Crystals that contain bromine: band gap, mean nearest-neighbour distance and elastic constant C11

Here we have 9 crystals that contain bromine. For each one, the band gap, mean nearest-neighbour distance and elastic constant C11 were calculated with WC in SIESTA.

| crystal | structure | band gap (eV) | mean nearest-neighbour distance (Å) | C11 (GPa) |
|---|---|---|---|---|
| Cs2InAgBr6 | Fm-3m | 0.0 | 2.9474 | 51.06 |
| Cs2AuBiBr6 | P4/mmm | 0.0 | 3.0007 | 62.89 |
| SrCaPBr | P4/mmm | 0.0 | 2.9326 | 69.13 |
| Cs2AgAsBr6 | Fm-3m | 0.6 | 2.9098 | 55.47 |
| In2BrCl | R-3m | 1.0 | 3.1679 | 32.85 |
| Cs2AgBiBr6 | Fm-3m | 1.1 | 3.0118 | 51.05 |
| Sr2AsBr | R-3m | 1.4 | 3.1123 | 64.57 |
| Tl2BrCl | R-3m | 2.0 | 3.2014 | 35.54 |
| Cs2IBr | Heusler | 4.2 | 3.7847 | 29.29 |

In the table, SrCaPBr has the highest elastic constant C11. That value is 69.13 GPa. At the other end sits Cs2IBr, with 29.29 GPa. Now compare the mean nearest-neighbour distance with the elastic constant C11. Crystals whose mean nearest-neighbour distance is larger mostly have a lower elastic constant C11. This is a tendency, not a strict rule.

Sr2AsBr and Cs2InAgBr6 break the pattern. The mean nearest-neighbour distance of Sr2AsBr is larger: 3.1123 Å against 2.9474 Å. But its elastic constant C11 is higher: 64.57 GPa against 51.06 GPa. The mean nearest-neighbour distance of Cs2InAgBr6 is 2.9474 Å. That of SrCaPBr is 2.9326 Å, nearly the same. But their elastic constant C11 values, 51.06 GPa and 69.13 GPa, are clearly apart.

With WC, the calculated band gaps usually come out smaller than measured.